## Data set: mean nearest-neighbour distance and formation energy of crystals of space group Fmmm that contain molybdenum

The data set covers 14 crystals of space group Fmmm that contain molybdenum. Their mean nearest-neighbour distance and formation energy are computed values, from PET-OMAD-S calculations run in UPET. Unlike the other columns, the mean atomic mass comes straight from the composition and involves no calculation of the crystal.

```
crystal,mean nearest-neighbour distance (Å),mean atomic mass (u),formation energy (eV/atom)
W2Mo,2.7232,154.54,-0.0015
W3Mo2,2.7173,148.68,-0.0002
Ta2WMo2,2.7219,147.53,-0.0372
W2Mo3,2.7138,131.11,0.0000
TaMoSi,2.5484,101.66,-0.4843
HfMoSi,2.5971,100.84,-0.5558
VMo4,2.6401,86.95,-0.0517
TiMo2,2.6736,79.92,-0.0749
NbMoSi,2.5559,72.31,-0.4904
ZrMoSi,2.6127,71.75,-0.5824
W2MoSi6,2.5916,70.24,-0.4973
NbW2Mo2Si10,2.6058,62.22,-0.5302
TiMoSi,2.5316,57.30,-0.6115
Al2Mo,2.6663,49.97,-0.0628
```

As a rule, though not without exception, a higher formation energy is accompanied by a larger mean nearest-neighbour distance in this set. TaMoSi and ZrMoSi go against this tendency. The formation energy of TaMoSi is higher (−0.4843 eV/atom compared with −0.5824 eV/atom), but its mean nearest-neighbour distance, at 2.5484 Å, is smaller than the 2.6127 Å of ZrMoSi. Along TiMoSi 2.5316 Å, ZrMoSi 2.6127 Å, HfMoSi 2.5971 Å, where one element is swapped for its heavier group neighbour at each step, the mean nearest-neighbour distance does not follow a single direction. Of the crystals listed, TiMoSi has the smallest mean nearest-neighbour distance (2.5316 Å) and W2Mo the largest (2.7232 Å).